Results for films that contain hafnium, work function and density of states near the Fermi level

Here are the calculated work function and density of states near the Fermi level for 11 films that contain hafnium, obtained with LDA in SIESTA 5.4.2. The geometries come from a prior relaxation with PBEsol.

| crystal | crystal structure | film | work function (eV) | DOS within 0.2 eV of the Fermi level (states/eV per atom) |
|---|---|---|---|---|
| ZrHfNbN3(010) | Imm2 | 6.7 Å | 2.6 | 0.32 |
| ZrHf2Ti2N5(010) | Imm2 | 6.6 Å | 2.6 | 0.37 |
| HfWO4(100) | Cmmm | 13.5 Å | 5.0 | 0.37 |
| HfB2(11-20) | P6/mmm | 10.9 Å | 4.5 | 0.43 |
| HfTa2Ga2Si2Ge2(001) | – | 13 Å, Ga at the surface | 4.1 | 0.44 |
| HfWCN(11-20) | P3m1 | 7.4 Å | 4.0 | 0.54 |
| HfCoNiSi2(100) | I-4m2 | 3.7 Å | 4.4 | 0.62 |
| Zr2Hf2CN3(11-20) | P-3m1 | 4.7 Å | 3.2 | 0.70 |
| HfGaCo(10-10) | P-62m | 17.9 Å | 4.0 | 0.74 |
| HfTiC2(10-10) | R-3m | 4.6 Å | 3.9 | 0.79 |
| HfTiC(11-20) | R3m | 6.3 Å | 3.0 | 0.97 |

The 3 crystals that contain zirconium have a mean work function of 2.8 eV. For the others the mean is 4.1 eV. For this set, the density of states near the Fermi level and the work function appear unrelated.